The following table reports calculated values of the maximum shift of a host atom, outward shift of the neighbours and maximum gap near the Fermi level for 11 point defects in crystals that contain silicon, obtained at the PBEsol level in Quantum ESPRESSO 7.5.

\begin{tabular}{lrrrrr}
\hline
crystal & crystal structure & defect & max. shift of a host atom (Å) & mean outward shift of neighbours (Å) & max. gap near the Fermi level (eV) \\
\hline
SiO2 & P1 & O vacancy (site 4 of 8), cell of 23 atoms & 0.4 & -0.21 & 4.88 \\
Na2SiO3 & Cmc2\_1 & O vacancy (4-fold site), cell of 35 atoms & 0.3 & -0.22 & 3.38 \\
Tl2SiF6 & Fm-3m & Tl vacancy, cell of 35 atoms & 0.3 & 0.25 & 4.63 \\
SiGeO4 & P2\_1 & Ge vacancy, cell of 23 atoms & 0.9 & -0.36 & 2.43 \\
Si2GeSn3N8 & C2 & Sn vacancy (site 2 of 2), cell of 27 atoms & 0.3 & 0.00 & 0.47 \\
Si3N4 & P31c & Si vacancy (site 1 of 2), cell of 27 atoms & 1.1 & 0.47 & 2.67 \\
Si2GeSnO8 & Cmm2 & Sn-on-Si antisite (site 1 of 2), cell of 24 atoms & 0.2 & 0.17 & 2.66 \\
SiC & P6\_3mc & Si-on-C antisite (site 1 of 2), cell of 32 atoms & 0.3 & 0.22 & 0.40 \\
Si2GeN4 & Pm & Si vacancy (site 3 of 4), cell of 27 atoms & 0.2 & 0.12 & 2.73 \\
Si5GeN8 & Pm & Ge-on-Si antisite (site 4 of 5), cell of 28 atoms & 0.1 & 0.08 & 3.89 \\
Si3GeO8 & C2/m & O vacancy (site 3 of 3), cell of 35 atoms & 0.6 & -0.14 & 3.90 \\
\hline
\end{tabular}

Of the crystals in the table, the Si vacancy in Si3N4 has the largest maximum shift of a host atom, at 1.1 Å, while the Ge-on-Si antisite in Si5GeN8 has the smallest, at 0.1 Å. Knowing the maximum shift of a host atom of a crystal in this set says little about its outward shift of the neighbours, since the two vary without any evident pattern.